### Crystals that contain titanium and their calculated formation energy and volume per atom

For 13 crystals that contain titanium, the formation energy and volume per atom listed in the table are results of calculations carried out with VASP 6.6.1 at the r2SCAN level.

| crystal | structure | formation energy (eV/atom) | volume per atom (Å³) |
|---|---|---|---|
| HfTi2NbO8 | Pmmm | -3.31 | 11.343 |
| KScTi2O6 | Pmm2 | -3.27 | 12.476 |
| NaTi2O4 | Pnma | -3.07 | 10.465 |
| LuTi2BiO6 | P4/mmm | -2.65 | 11.921 |
| SrTiRu2O6 | P4/mmm | -1.62 | 11.627 |
| Zr2HfTiN2 | Amm2 | -1.40 | 14.980 |
| HfTi4RuC2N4 | C2 | -1.32 | 10.154 |
| TiMoSeS | P3m1 | -0.79 | 15.705 |
| LiTiAlPd | F-43m | -0.62 | 14.361 |
| TiNbWC2 | R3m | -0.60 | 12.139 |
| TiCoSi | half-Heusler | -0.54 | 14.165 |
| TiGe | P2_13 | -0.47 | 16.297 |
| TiTaGe2 | P4/mmm | -0.17 | 16.208 |

The data suggest that the formation energy is generally higher in crystals whose volume per atom is larger. One departure from the trend concerns KScTi2O6 and HfTi4RuC2N4. Although the volume per atom of KScTi2O6 is larger, at 12.476 Å³ compared with 10.154 Å³, its formation energy is lower, -3.27 eV/atom against -1.32 eV/atom. Although the volumes per atom of LuTi2BiO6 (11.921 Å³) and TiNbWC2 (12.139 Å³) are almost equal, their formation energies differ markedly, at -2.65 eV/atom and -0.60 eV/atom.